Calculated mean nearest-neighbour distance, formation energy and density of states near the Fermi level for 14 crystals that contain molybdenum. Method revTPSS, program VASP. The mean atomic mass column comes from the formula, not from the calculations.

```
crystal	structure	mean nearest-neighbour distance (Å)	mean atomic mass (u)	formation energy (eV/atom)	DOS within 0.2 eV of the Fermi level (states/eV per atom)
MoC	zinc blende	2.02	54	0.4854	0.6
AlMoN2	P-3m1	2.06	38	-0.7576	0.3
MoSiN2	P4/mmm	2.13	38	0.1345	0.6
TiMoN2	P-3m1	2.14	43	-1.0335	0.3
WMoN2	Pmm2	2.17	77	-0.2490	0.5
NbMoN2	P-3m1	2.20	54	-0.7052	0.4
Ti2MoSi4Ge2	C222	2.53	50	-0.6263	0.3
TaWMoAs3	P3m1	2.55	114	-0.2614	0.5
CoMo	CsCl type	2.58	77	0.2373	1.0
HfMoSi	Ima2	2.60	101	-0.6368	0.5
W2MoSi3Ge3	I4mm	2.61	85	-0.3565	0.2
RuMo	CsCl type	2.68	99	0.3547	1.8
AlMo	Cmmm	2.68	61	-0.1279	0.5
NbMo	CsCl type	2.78	94	-0.1328	0.6
```

MoC has the highest formation energy in the table, 0.4854 eV/atom. TiMoN2 has the lowest, −1.0335 eV/atom. In most rows a higher density of states near the Fermi level goes with a higher formation energy. Exception: NbMoN2 has the higher density of states near the Fermi level (0.4 states/eV per atom vs 0.2 states/eV per atom for W2MoSi3Ge3), but its formation energy is lower (−0.7052 eV/atom vs −0.3565 eV/atom). The 5 crystals that contain nitrogen average −0.5222 eV/atom in formation energy. The others average −0.1183 eV/atom.